We calculated the maximum zone-centre phonon frequency without LO shift, density and bulk modulus of 8 crystals of space group P3m1. The method was PBEsol, and the program was GPAW 26.7.0.

```
crystal    max. phonon at Γ, no LO shift (cm⁻¹)  density (g/cm³)  bulk modulus (GPa)
SiGe3Sn2                                  371.5            5.136               59.91
ZnSnN2                                    621.5            6.550              142.61
SiPbC2                                    835.1            7.721              146.16
CaMgTe2                                   244.3            3.487               30.10
Sn2PbC3                                   635.9            8.015              120.60
AlGaInAs3                                 360.4            4.905               65.47
InCuSe2                                   224.6            5.798               61.23
Al3P2N                                    666.8            2.570              102.45
```

Crystals with a higher bulk modulus mostly have a higher maximum zone-centre phonon frequency without LO shift as well. There are exceptions. Among the departures from this tendency is ZnSnN2. Its bulk modulus of 142.61 GPa exceeds the 102.45 GPa of Al3P2N, whereas its maximum zone-centre phonon frequency without LO shift (621.5 cm⁻¹) is lower than the 666.8 cm⁻¹ found for Al3P2N. Of all crystals here, SiPbC2 has the highest maximum zone-centre phonon frequency without LO shift. Its value is 835.1 cm⁻¹. The lowest maximum zone-centre phonon frequency without LO shift belongs to InCuSe2, with 224.6 cm⁻¹.